## Crystals that contain germanium compared by minimum direct gap and mean nearest-neighbour distance

The table below gives the minimum direct gap and mean nearest-neighbour distance of 12 crystals that contain germanium, calculated with r2SCAN in VASP 6.6.1.

```
crystal      structure  minimum direct gap (eV)  mean nearest-neighbour distance (Å)
GeSiC2          P6_3mc                     4.06                                1.905
Si2GeSnO8         Imm2                     3.48                                1.802
HfSi3Ge2N8          Pm                     3.10                                1.773
GeC5              P3m1                     2.87                                1.594
Li2MgGeSe4       I-42m                     2.18                                2.435
ZrHfGe2O8         Amm2                     1.67                                1.927
Ca3GeSe4          Pmmm                     1.62                                2.917
Si9Ge5              C2                     1.13                                2.376
CsGeIBr2          Amm2                     1.03                                2.907
Si2Ge3            R-3m                     0.96                                2.407
Sc3Ge2BiTe8         Pm                     0.45                                2.851
GeSn2Te3         P-3m1                     0.22                                3.100
```

Here mean nearest-neighbour distance and minimum direct gap tend to go in opposite directions: where the mean nearest-neighbour distance is larger, the minimum direct gap is mostly smaller. GeSiC2 and GeC5 run against this: GeSiC2 has the larger mean nearest-neighbour distance (1.905 Å against 1.594 Å), yet its minimum direct gap is larger (4.06 eV against 2.87 eV).